### Crystals of four elements: minimum optical phonon frequency and maximum zone-centre phonon frequency without LO shift

Calculations with MACE-MPA-0 in MACE 0.3.16 supply the minimum optical phonon frequency and maximum zone-centre phonon frequency without LO shift of 9 crystals of four elements, and these values make up the table below. It should be kept in mind that the mean atomic mass follows from the formula alone and is not a computed result.

| crystal | structure | mean atomic mass (u) | min. optical phonon at Γ (cm⁻¹) | max. phonon at Γ, no LO shift (cm⁻¹) |
|---|---|---|---|---|
| AlInSbAs | R3m | 84.6 | 40.44 | 330.2 |
| NaLaTi2Se6 | Amm2 | 73.1 | -54.69 | 229.3 |
| BaZr2SnO6 | I-42m | 53.4 | -103.43 | 743.9 |
| Al3InCd2O8 | Cm | 39.2 | 74.08 | 645.6 |
| TiPt3Si3Ge | Pm | 98.7 | 63.89 | 343.5 |
| Zr3HfTi4Si8 | Pmm2 | 54.3 | -49.04 | 373.3 |
| Pb4Te2SeS | C2/m | 149.4 | 25.93 | 160.8 |
| V2MnCoAs2 | R3m | 60.9 | 101.29 | 261.4 |
| ZnPbSeS | Pmm2 | 95.9 | 44.64 | 222.5 |

The highest minimum optical phonon frequency in the table belongs to V2MnCoAs2 (101.29 cm⁻¹), the lowest to BaZr2SnO6 (-103.43 cm⁻¹). For these crystals, knowing the maximum zone-centre phonon frequency without LO shift tells us little about the minimum optical phonon frequency. A negative value in the table of phonon frequencies stands for an imaginary frequency. Such a value tells us that the structure is unstable in this form.